Surface energy and mean nearest-neighbour distance of films with (010) faces

The following values of the surface energy and mean nearest-neighbour distance refer to 14 films with (010) faces and were obtained from PET-OMat-S calculations performed with UPET 0.3.1.

| crystal | crystal structure | film | surface energy (J/m²) | mean nearest-neighbour distance (Å) |
|---|---|---|---|---|
| TaNbN2(010) | Pmm2 | 4.4 Å | 2.63 | 2.11 |
| Ti3CrCN3(010) | Cm | 7.5 Å | 2.52 | 1.98 |
| UReB4(010) | Cmmm | 13.9 Å | 2.49 | 1.99 |
| CoNiSi(010) | Pnma | 5.5 Å | 2.27 | 2.30 |
| W2MoSi5Ge(010) | Cm | 4.6 Å | 1.89 | 2.54 |
| Hf2TiCN2(010) | Imm2 | 4.5 Å | 1.35 | 2.14 |
| TiPdSi2(010) | Pmc2_1 | 14.4 Å | 1.28 | 2.46 |
| PdSi(010) | Pnma | 5.2 Å | 1.17 | 2.41 |
| Al2Ga3P5(010) | Cm | 5.7 Å | 0.85 | 2.36 |
| FeSe2(010) | Pnnm | 17.4 Å | 0.83 | 2.33 |
| Al2In3As4P(010) | Cm | 6.3 Å | 0.59 | 2.49 |
| AlGaSbAs(010) | Cm | 4.2 Å | 0.42 | 2.48 |
| PbSnS2(010) | Amm2 | 4.1 Å | 0.15 | 2.64 |
| GeSnSb2Te5(010) | Cm | 9.3 Å | 0.14 | 2.90 |

At the upper end of the mean nearest-neighbour distance values stands GeSnSb2Te5(010), with 2.90 Å. At the lower end stands Ti3CrCN3(010), with 1.98 Å. In general, a higher surface energy goes together with a smaller mean nearest-neighbour distance in this set, although the relation is not strict. W2MoSi5Ge(010) and FeSe2(010) illustrate that the relation is not strict: W2MoSi5Ge(010) has the higher surface energy of the two (1.89 J/m² against 0.83 J/m²), yet the larger mean nearest-neighbour distance (2.54 Å against 2.33 Å).